Let's look at 9 crystals that contain nitrogen. We use VASP with G0W0@PBE to calculate their minimum direct gaps, and the table sums them up. The geometry comes from another method: we relax each crystal structure with PBE before computing anything else. We work out the mean atomic mass from the formula, so it isn't a result of the calculations.

```
crystal,structure,mean atomic mass (u),minimum direct gap (eV)
HfInN2F,P-6m2,68.1,1.1
Y3GaN4,P3m1,49.1,1.9
InAlN2,P-4m2,42.5,1.9
RbCaScN2,P-4m2,39.7,1.9
Al2InN3,P3m1,35.1,2.1
SrMg2N2,P-3m1,32.8,2.6
YScInN3,P3m1,48.5,2.9
ScAlGaN3,Imm2,30.6,3.2
AlBN2,Cm,16.5,4.0
```

- If we compare any two crystals, the one with the higher mean atomic mass most often has the smaller minimum direct gap.
- Take YScInN3 and RbCaScN2. The mean atomic mass of YScInN3 is higher, 48.5 u against 39.7 u, but its minimum direct gap, 2.9 eV, is larger than that of RbCaScN2, 1.9 eV.
- If we scan the minimum direct gap column, AlBN2 comes out on top and HfInN2F ends up at the bottom.